# Calculated mean nearest-neighbour distance, Grüneisen parameter, entropy at 298 K and linear thermal expansion coefficient at 300 K of crystals that contain zinc

The table below lists the mean nearest-neighbour distance, Grüneisen parameter, entropy at 298 K and linear thermal expansion coefficient at 300 K of 7 crystals that contain zinc, all calculated with PBEsol in Quantum ESPRESSO.

| crystal | structure | mean nearest-neighbour distance (Å) | Grüneisen parameter at 300 K | entropy at 298 K (J/(K·mol of atoms)) | linear thermal expansion at 300 K (×10⁻⁶/K) |
|---|---|---|---|---|---|
| LiZn3 | P6_3/mmc | 2.6496 | 1.789 | 32.29 | 23.53 |
| TiZnIr2 | P4/mmm | 2.6310 | 2.069 | 32.48 | 7.76 |
| ZnAl2Se4 | I-4 | 2.4125 | 0.621 | 33.02 | 7.78 |
| Zn3CdS4 | P-43m | 2.3511 | 0.737 | 31.07 | 6.05 |
| K2MgZnF6 | Fm-3m | 2.1616 | 1.416 | 27.27 | 17.35 |
| Zn2SeO | P-4m2 | 2.1282 | 0.751 | 30.82 | 6.21 |
| ZnCO3 | R-3c | 1.4534 | 1.481 | 16.22 | 11.03 |

In most cases, a crystal with a higher entropy at 298 K also has a larger mean nearest-neighbour distance. ZnAl2Se4 and LiZn3 run against this tendency: the entropy at 298 K of ZnAl2Se4 is higher (33.02 J/(K·mol of atoms) against 32.29 J/(K·mol of atoms)), yet its mean nearest-neighbour distance is smaller (2.4125 Å against 2.6496 Å). The mean nearest-neighbour distance spans from 1.4534 Å for ZnCO3 up to 2.6496 Å for LiZn3.